The table lists the mean nearest-neighbour distance, density of states near the Fermi level and density of 10 crystals that contain niobium, as calculated with revTPSS in VASP.

```
crystal           mean nearest-neighbour distance (Å)  DOS within 0.2 eV of the Fermi level (states/eV per atom)  density (g/cm³)
NbAl2 (fluorite)                                 2.68                                                       1.08              4.1
TaNbAl6 (P4/mmm)                                 2.71                                                       0.13              5.8
NbAl6W (P4/mmm)                                  2.70                                                       0.40              6.0
NbVC2 (P4/mmm)                                   2.16                                                       0.50              6.9
Ta2NbSi6 (C222)                                  2.57                                                       0.37              8.0
NbN (NiAs type)                                  2.22                                                       0.20              8.2
NbRu (CsCl type)                                 2.73                                                       1.53             10.3
TaNbC2 (P-3m1)                                   2.27                                                       0.46             10.6
TaNbN2 (P-6m2)                                   2.23                                                       0.06             11.6
NbAu2 (P6/mmm)                                   2.69                                                       0.33             15.9
```

Of all entries, the mean nearest-neighbour distance is largest for NbRu (2.73 Å) and smallest for NbVC2 (2.16 Å). The values in the table give no indication of a clear link between the mean nearest-neighbour distance and the density of states near the Fermi level. A close match in the mean nearest-neighbour distance is found between NbAl2 and NbAu2 (2.68 Å and 2.69 Å). Their densities of states near the Fermi level, 1.08 states/eV per atom and 0.33 states/eV per atom, are clearly apart.